Mean nearest-neighbour distance, maximum zone-centre phonon frequency without LO shift, formation energy and minimum optical phonon frequency computed for crystals of space group C2/m

This file covers 11 crystals of space group C2/m. Their mean nearest-neighbour distance, maximum zone-centre phonon frequency without LO shift, formation energy and minimum optical phonon frequency are results of calculations with SevenNet-l3i5+D3(BJ) in SevenNet 0.13.0, not measured values.

| crystal | mean nearest-neighbour distance (Å) | max. phonon at Γ, no LO shift (cm⁻¹) | formation energy (eV/atom) | min. optical phonon at Γ (cm⁻¹) |
|---|---|---|---|---|
| MgGeO3 | 1.87 | 810.6 | -2.12 | 132.6 |
| ScAlCu2O4 | 1.88 | 715.5 | -2.19 | 97.8 |
| LaAlCu2O4 | 1.90 | 706.2 | -2.03 | 96.7 |
| LiBiCl4 | 2.63 | 275.3 | -1.37 | 61.3 |
| PtSn2Se2S4 | 2.51 | 306.0 | -0.46 | 49.2 |
| Sb2Te2Se | 2.93 | 184.2 | -0.19 | 31.5 |
| AgSO3F | 1.63 | 1197.4 | -1.21 | 17.0 |
| GaCuBr4 | 2.57 | 206.8 | -0.74 | -37.5 |
| Y6TaNbO14 | 2.10 | 838.2 | -3.40 | -77.5 |
| YGaN2 | 2.08 | 622.8 | -0.97 | -138.7 |
| CaMgH4O4 | 1.22 | 3749.2 | -1.84 | -335.8 |

A higher maximum zone-centre phonon frequency without LO shift goes, for most of the crystals, with a smaller mean nearest-neighbour distance. The tendency does not hold for Y6TaNbO14 and ScAlCu2O4. Although the maximum zone-centre phonon frequency without LO shift of Y6TaNbO14 is higher (838.2 cm⁻¹ compared with 715.5 cm⁻¹), its mean nearest-neighbour distance, 2.10 Å, is larger than that of ScAlCu2O4, 1.88 Å. Sb2Te2Se shows the largest mean nearest-neighbour distance in the set, 2.93 Å, while CaMgH4O4 shows the smallest, 1.22 Å. Negative entries in the phonon frequency table stand for imaginary frequencies. Where these occur, the structure is not stable in this form.